Lattice parameter a and c-axis product of resistivity and mean free path for crystals of space group I4/m

The data set covers 7 crystals of space group I4/m. Their lattice parameter a and c-axis product of resistivity and mean free path are computed values, from PBE calculations run in VASP. Unlike the other columns, the mean atomic mass comes straight from the composition and involves no calculation of the crystal.

| crystal | mean atomic mass (u) | a (Å) | c-axis product of resistivity and mean free path (×10⁻¹⁶ Ω m²) |
|---|---|---|---|
| AgW4 | 168.6 | 7.17 | 8.10 |
| CrAu4 | 168.0 | 6.52 | 11.11 |
| MnAu4 | 168.6 | 6.56 | 12.27 |
| TiW4 | 156.6 | 7.12 | 7.80 |
| VAu4 | 167.8 | 6.52 | 14.67 |
| W4Mo | 166.3 | 7.11 | 8.32 |
| TiAu4 | 167.1 | 6.58 | 20.73 |

There is a broad tendency for a larger c-axis product of resistivity and mean free path to go with a smaller lattice parameter a. TiAu4 and CrAu4 go against this tendency. The c-axis product of resistivity and mean free path of TiAu4 is larger (20.73 ×10⁻¹⁶ Ω m² compared with 11.11 ×10⁻¹⁶ Ω m²), but its lattice parameter a, at 6.58 Å, is larger than the 6.52 Å of CrAu4. The largest c-axis product of resistivity and mean free path in the table belongs to TiAu4 (20.73 ×10⁻¹⁶ Ω m²), and the smallest to TiW4 (7.80 ×10⁻¹⁶ Ω m²). Splitting the table, the 3 crystals that contain tungsten average 8.07 ×10⁻¹⁶ Ω m² in c-axis product of resistivity and mean free path, and the remainder 14.70 ×10⁻¹⁶ Ω m².